Calculated effective hole mass, mean nearest-neighbour distance and effective electron mass of crystals that contain indium

Each of the 12 crystals that contain indium in the table was calculated with PBE using VASP 6.6.1, and the columns give their effective hole mass, mean nearest-neighbour distance and effective electron mass.

| crystal | structure | hole mass (mₑ) | mean nearest-neighbour distance (Å) | electron mass (mₑ) |
|---|---|---|---|---|
| Sc2InBN4 | P2/m | 0.609 | 1.7681 | 0.35 |
| MgSc3HfIn3O12 | C2 | 3.485 | 2.0187 | 0.49 |
| NbInC2 | P6_3mc | 0.751 | 2.0657 | 0.52 |
| YAlIn2N4 | P3m1 | 0.338 | 2.0850 | 0.13 |
| Sc3InN4 | P-6m2 | 0.288 | 2.1620 | 0.24 |
| Sc2In3N5 | R-3m | 0.422 | 2.3010 | 0.17 |
| Al2GaIn2P5 | Cm | 0.249 | 2.4190 | 0.12 |
| Al2Ga3In3P8 | P3m1 | 0.292 | 2.4260 | 0.12 |
| Al8In2SbAs4P5 | Cm | 0.361 | 2.4407 | 0.35 |
| Al3In4P7 | R3m | 0.234 | 2.4547 | 0.11 |
| AlInS3 | R32 | 0.690 | 2.4728 | 0.13 |
| GaIn5P6 | P31m | 0.142 | 2.4980 | 0.05 |

As a rule, though not always, a crystal with a larger mean nearest-neighbour distance has a smaller effective electron mass. An exception is found in Al8In2SbAs4P5 and YAlIn2N4, where the crystal with the larger mean nearest-neighbour distance, Al8In2SbAs4P5 (2.4407 Å against 2.0850 Å), has the larger effective electron mass, 0.35 mₑ against 0.13 mₑ.